Minimum direct gap, volume per atom and formation energy for a set of crystals that contain silver

Using MS2 in GPAW, we obtain the minimum direct gap, volume per atom and formation energy of 11 crystals that contain silver. The table below lists the results. The formula fixes the mean atomic mass, so this column does not depend on the calculations.

| crystal | minimum direct gap (eV) | volume per atom (Å³) | mean atomic mass (u) | formation energy (eV/atom) |
|---|---|---|---|---|
| CuAgCl2 (R3m) | 0.4 | 22.3 | 60.6 | -0.302 |
| AlGaAg2S4 (I-4) | 1.8 | 21.5 | 55.1 | -0.653 |
| CuAgBr2 (P-4m2) | 0.6 | 26.1 | 82.8 | -0.211 |
| Ag3Cl2F (I4/mmm) | 2.1 | 19.2 | 68.9 | -0.498 |
| AlGaAg2Te4 (I-4) | 1.0 | 29.8 | 102.9 | -0.303 |
| LiAgS (half-Heusler) | 0.7 | 17.8 | 49.0 | -0.651 |
| CuAgI2 (P-4m2) | 1.3 | 30.5 | 106.3 | -0.171 |
| AgI (rock salt) | 2.9 | 27.7 | 117.4 | -0.195 |
| AgBr (rock salt) | 3.1 | 23.9 | 93.9 | -0.286 |
| Ag3BrCl2 (P-6m2) | 1.0 | 22.4 | 79.1 | -0.324 |
| AlGaAg2Se4 (I-4) | 1.1 | 24.6 | 78.5 | -0.510 |

CuAgI2 has the largest volume per atom in the table, 30.5 Å³, and LiAgS has the smallest, 17.8 Å³. The table shows a general tendency for the mean atomic mass to increase along with the volume per atom, although not in every case. Compared with Ag3Cl2F, CuAgCl2 has a larger volume per atom, 22.3 Å³ against 19.2 Å³, but a mean atomic mass that is lower, 60.6 u against 68.9 u.